Set out below are the distance to the site's neighbours and change in volume per atom of 12 point defects in crystals that contain arsenic. Every value was calculated with GPAW, using WC.

```
crystal     crystal structure                                                               defect  mean distance to neighbours (Å)  change in volume (%)
Ga2InAs2P                P3m1                                                             12.5% Se                           2.6479                   1.1
InAs                     R-3m                      25% Sn, +0.8% biaxial strain in the (111) plane                           2.8388                   0.5
GaAs              zinc blende                                           Si-doped, cell of 32 atoms                           2.4106                   0.4
Al5GaAs3P3               P3m1                                                              8.33% S                           2.4399                  -0.8
Ga2CuAsS2               I-4m2                                           In-doped, cell of 30 atoms                           2.5342                   1.4
Ga3In3As5P               Pmm2                                           Si-doped, cell of 24 atoms                           2.3751                  -1.5
ZrCuSiAs               P4/nmm                                                               25% Ga                           2.7229                   0.6
Al2SbAs                  P3m1                                                             16.7% Zn                           2.4855                  -0.9
Ga2AsP                    R3m                                                              14.3% S                           2.4769                   1.0
AlInAs2                 P-3m1                                                               25% Sn                           3.0766                   6.7
Ga4As3P                    Pm                                                             16.7% Ge                           2.4340                   0.1
Ga3AlAs4                P-42m  Fe-doped, −1.2% biaxial strain in the (001) plane, cell of 32 atoms                           2.3643                  -0.3
```

The distance to the site's neighbours and the change in volume per atom broadly rise together: where the one is larger, the other is usually larger as well. Compare Al2SbAs with 16.7% Zn with Si-doped GaAs: the distance to the site's neighbours is larger for Al2SbAs with 16.7% Zn (2.4855 Å, against 2.4106 Å), whereas the change in volume per atom is smaller (-0.9 %, against 0.4 %).